Each row of the table is one of 6 crystals of space group P-3m1 that contain selenium. The columns give Young's modulus, maximum zone-centre phonon frequency without LO shift, volume per atom and Poisson's ratio, calculated with rVV10 and the unnamed program.

| crystal | Young's modulus (GPa) | max. phonon at Γ, no LO shift (cm⁻¹) | volume per atom (Å³) | Poisson's ratio |
|---|---|---|---|---|
| Zn2Al2Se5 | 52 | 439.87 | 23.346 | 0.29 |
| ReTeSe | 32 | 231.72 | 24.193 | 0.36 |
| NbTeSe | 56 | 277.05 | 25.376 | 0.26 |
| Al2Cd2Se5 | 46 | 433.65 | 25.454 | 0.31 |
| PtSn3Se8 | 47 | 228.78 | 25.536 | 0.30 |
| Zr2Te3Se | 47 | 218.64 | 30.194 | 0.24 |

There is a general trend between the Young's modulus and the Poisson's ratio. It is not strict, but a higher Young's modulus mostly means a lower Poisson's ratio. An exception to the trend: Zn2Al2Se5 has a higher Young's modulus than Zr2Te3Se (52 GPa against 47 GPa), but a higher Poisson's ratio (0.29 against 0.24). The highest Poisson's ratio in the table belongs to ReTeSe, at 0.36. The lowest belongs to Zr2Te3Se, at 0.24.